Table of outward shift of the neighbours and maximum shift of a host atom for oxygen vacancies

The table below gives the outward shift of the neighbours and maximum shift of a host atom of 16 oxygen vacancies, all calculated with PBEsol in VASP.

```
crystal,crystal structure,defect,mean outward shift of neighbours (Å),max. shift of a host atom (Å)
MgZnCd2O4,Pm,"O vacancy (next to 3 Cd and 1 Mg), cell of 31 atoms",-0.16,0.3
TaNbO5,Pm,"O vacancy (site 5 of 5), cell of 27 atoms",0.30,0.3
Ti3GeO8,Immm,"O vacancy (site 1 of 3), cell of 35 atoms",0.30,0.3
MgO,wurtzite,"O vacancy, cell of 35 atoms",0.01,0.1
ZrTi3O8,Pm,"O vacancy (site 3 of 8), cell of 23 atoms",-0.10,0.3
Ba3MgNb2O9,P-3m1,"O vacancy (next to 2 Nb), cell of 29 atoms",0.07,0.1
MgTa2O6,P4_2/mnm,"O vacancy (site 1 of 2), cell of 35 atoms",-0.04,0.2
Ba2ReWO6,Fm-3m,"O vacancy, cell of 29 atoms",-0.09,0.1
SiCO4,P2_1,"O vacancy (site 3 of 4), cell of 23 atoms",-0.22,0.3
HfTi3O8,P-4m2,"O vacancy (site 3 of 4), cell of 47 atoms",0.05,0.2
Na2SO4,Cmcm,"O vacancy (3-fold site), cell of 27 atoms",-0.20,0.3
Al2O3,R3m,"O vacancy (site 1 of 3), cell of 34 atoms",-0.12,0.1
Ta2O5,Cmmm,"O vacancy (site 2 of 3), −1% biaxial strain in the (001) plane, cell of 27 atoms",-0.04,0.2
MgZn3O4,Pm-3m,"O vacancy (next to 2 Mg and 4 Zn), cell of 31 atoms",-0.06,0.1
Ba2CuHgO4,P4/mmm,"O vacancy (6-fold site), cell of 31 atoms",-0.04,0.1
GeNi2O4,spinel,"O vacancy, cell of 27 atoms",-0.19,0.2
```

Among the entries, 3 crystals contain titanium. Their mean outward shift of the neighbours is 0.08 Å, while that of the others is -0.06 Å. No consistent connection between the maximum shift of a host atom and the outward shift of the neighbours can be seen among these crystals.